For this part of the report we calculated the minimum direct gap, effective electron mass and effective hole mass of 8 crystals of space group C2/m using GLLB-SC in GPAW, and the results are collected in the table. We did not relax the structures in this step. They had already been relaxed with r2SCAN+D3(BJ). The mean atomic mass in the table is not a calculated result, since it follows directly from the formula.

| crystal | mean atomic mass (u) | minimum direct gap (eV) | electron mass (mₑ) | hole mass (mₑ) |
|---|---|---|---|---|
| BiBr3 | 112.17 | 4.47 | 0.73 | 2.59 |
| ZnPS3 | 38.51 | 3.81 | 0.32 | 0.72 |
| NbS2Cl2 | 45.59 | 2.45 | 1.91 | 2.20 |
| W2TeS3 | 98.58 | 1.67 | 0.58 | 0.86 |
| GaTe | 98.66 | 1.63 | 0.24 | 0.38 |
| ZrSeS | 67.42 | 1.56 | 0.68 | 0.77 |
| GeSnSe2S2 | 68.90 | 0.93 | 0.46 | 0.50 |
| BiSbTe3 | 142.71 | 0.59 | 0.12 | 0.14 |

BiBr3 comes out with the largest effective hole mass in the table, 2.59 mₑ, while BiSbTe3 has the smallest, 0.14 mₑ. Most of the time, the crystals whose effective electron mass is larger are also the ones whose effective hole mass is larger. NbS2Cl2 and BiBr3 depart from this pattern. The effective electron mass is larger for NbS2Cl2 (1.91 mₑ) than for BiBr3 (0.73 mₑ), yet the effective hole mass of NbS2Cl2, at 2.20 mₑ, is smaller than the 2.59 mₑ found for BiBr3. The 3 crystals that contain tellurium have a mean effective hole mass of 0.46 mₑ, compared with 1.36 mₑ for the others.